# Results: defect formation energy and outward shift of the neighbours of lithium vacancies

Listed below are 10 lithium vacancies and their defect formation energy and outward shift of the neighbours, each computed in SIESTA with PBE.

| crystal | crystal structure | defect | defect formation energy (eV) | mean outward shift of neighbours (Å) |
|---|---|---|---|---|
| LiNbF6 | R-3 | Li vacancy, cell of 31 atoms | 7.8 | 0.0 |
| LiH2BrO | Cmcm | Li vacancy (2-fold site), cell of 39 atoms | 4.7 | 0.2 |
| LiBr | rock salt | Li vacancy, cell of 53 atoms | 4.2 | 0.1 |
| Li16Nb2N8O | R-3 | Li vacancy (next to 6 Li, 3 N and 1 O), cell of 26 atoms | 2.6 | -0.1 |
| NaLiSc2Te4 | P4/mmm | Li vacancy, cell of 31 atoms | 2.3 | 0.0 |
| LiHg | CsCl type | Li vacancy, cell of 31 atoms | 1.4 | 0.0 |
| Li15Si4 | I-43d | Li vacancy (13-fold site), cell of 37 atoms | 1.3 | 0.0 |
| LiAl2Ir | Heusler | Li vacancy, cell of 31 atoms | 0.7 | -0.1 |
| Li | bcc | Li vacancy, cell of 31 atoms | 0.5 | -0.2 |
| Li7Sn2 | Cmmm | Li vacancy (site 1 of 6), cell of 35 atoms | 0.3 | -0.2 |

A broad positive relation between outward shift of the neighbours and defect formation energy is observed: a larger outward shift of the neighbours mostly goes with a higher defect formation energy. This does not hold for the Li vacancy in Li15Si4 compared with the Li vacancy in Li16Nb2N8O. With a larger outward shift of the neighbours, 0.0 Å versus -0.1 Å, the Li vacancy in Li15Si4 nonetheless has a lower defect formation energy, 1.3 eV versus 2.6 eV. A further exception is found for the Li vacancy in LiBr and the Li vacancy in LiNbF6: the Li vacancy in LiBr has the larger outward shift of the neighbours (0.1 Å against 0.0 Å), yet its defect formation energy is lower than that of the Li vacancy in LiNbF6 (4.2 eV against 7.8 eV). The defect formation energies range from 0.3 eV for the Li vacancy in Li7Sn2 to 7.8 eV for the Li vacancy in LiNbF6.

The defect energies are for neutral defects, with atoms exchanged with the pure elements.